The table collects calculated formation energy, density and volume per atom for 10 crystals that contain aluminium. The method was PET-OMat-S, and the program UPET. The mean atomic mass is not a result of the calculations. It follows directly from the chemical formula.

```
crystal      structure  formation energy (eV/atom)  density (g/cm³)  volume per atom (Å³)  mean atomic mass (u)
ScAl3N4             Cm                     -1.4466              3.3                 11.58                    23
AlInB2N4            Pm                     -0.6138              4.3                 10.47                    27
Ti4AlN3       P6_3/mmc                     -1.4985              4.7                 11.43                    33
ScAl2InN4          R3m                     -0.9345              5.4                 10.34                    34
Al4CoCu           R-3m                     -0.2605              4.1                 15.62                    38
AlGa2InP4           Pm                     -0.4050              3.8                 22.20                    51
AlCoCu2            R3m                     -0.0199              7.2                 12.25                    53
AlGa3InAs5         R3m                     -0.3245              4.8                 24.90                    73
Ba3Al3SiGe2        R32                     -0.4394              4.3                 28.51                    74
TaAl         CsCl type                      0.0803             10.3                 16.75                   104
```

There is a tendency for volume per atom and mean atomic mass to go together: a larger volume per atom generally comes with a higher mean atomic mass. Compare ScAl3N4 with ScAl2InN4. The volume per atom of ScAl3N4 is 11.58 Å³, that of ScAl2InN4 10.34 Å³, and yet the mean atomic mass of ScAl3N4 (23 u) is lower than that of ScAl2InN4 (34 u). Among the crystals listed, 4 contain nitrogen. Their volume per atom averages 10.96 Å³, compared with 20.04 Å³ for the others. It should be borne in mind that such calculations say nothing about whether each of these crystals can be prepared. Some are known only on paper.